This table covers 10 crystals of space group P3m1 that contain tellurium. The elastic constant C33, elastic constant C13, bulk modulus and lattice parameter a shown for each were computed with SevenNet-l3i5+D3(BJ), and the runs were done in SevenNet.

| crystal | C33 (GPa) | C13 (GPa) | bulk modulus (GPa) | a (Å) |
|---|---|---|---|---|
| LaAgTeO | 134.2 | 36.34 | 59.7 | 4.2296 |
| Zn3HgTe4 | 90.6 | 29.56 | 46.0 | 4.3685 |
| BeCd3Te2Se2 | 88.4 | 34.46 | 47.4 | 4.2824 |
| ZnCd3Te2Se2 | 76.4 | 32.83 | 45.7 | 4.3854 |
| MgZn2Cd3Te6 | 76.2 | 27.87 | 41.1 | 4.4873 |
| Zn3In2Te6 | 69.9 | 24.02 | 38.7 | 4.3082 |
| Ga4TeSe3 | 36.7 | 13.75 | 28.8 | 3.8465 |
| Ga3InTe4 | 34.5 | 15.37 | 28.4 | 4.1380 |
| Al2Ga6TeSe7 | 30.8 | 10.50 | 27.3 | 3.8034 |
| GaIn3Te2Se2 | 26.7 | 14.36 | 23.2 | 4.0923 |

As a rule, the lattice parameter a is larger where the elastic constant C13 is higher, with some exceptions. One exception is LaAgTeO, with an elastic constant C13 of 36.34 GPa and a lattice parameter a of 4.2296 Å, compared with MgZn2Cd3Te6, with an elastic constant C13 of 27.87 GPa and a lattice parameter a of 4.4873 Å. Its elastic constant C13 is higher, but its lattice parameter a is smaller. The lattice parameter a is largest for MgZn2Cd3Te6, with 4.4873 Å, and smallest for Al2Ga6TeSe7, with 3.8034 Å. Crystals that contain gallium, 4 in this table, average 3.9700 Å in lattice parameter a, while the others average 4.3436 Å.